## Calculated volume per atom and minimum optical phonon frequency of crystals of two elements

This table lists the volume per atom and minimum optical phonon frequency of 9 crystals of two elements, calculated with PET-OMAD-S in UPET 0.3.1. The mean atomic mass column comes straight from the chemical formula, not from the calculations.

```
crystal,volume per atom (Å³),mean atomic mass (u),min. optical phonon at Γ (cm⁻¹)
Al3Ni (Pmmm),13.76,34.91,156.8
TaBe2 (cubic Laves),11.34,66.32,159.2
ZrSe2 (fluorite),22.87,83.06,111.5
In3Cu2 (P-3m1),18.92,94.31,62.0
RhMo (R-3m),14.31,99.43,113.9
WSe3 (Imma),22.25,105.19,-41.1
InAg (P-3m1),20.44,111.34,33.6
InHg (R-3m),24.53,157.70,77.3
Au8S (F-43m),18.93,178.65,-41.4
```

The minimum optical phonon frequency and the mean atomic mass mostly move in opposite directions, so a higher minimum optical phonon frequency usually means a lower mean atomic mass. InHg doesn't follow this tendency: its minimum optical phonon frequency is higher than that of WSe3 (77.3 cm⁻¹ against −41.1 cm⁻¹), yet its mean atomic mass is higher (157.70 u against 105.19 u).

The table uses negative numbers for imaginary frequencies. If one appears, the structure as shown is not a stable one.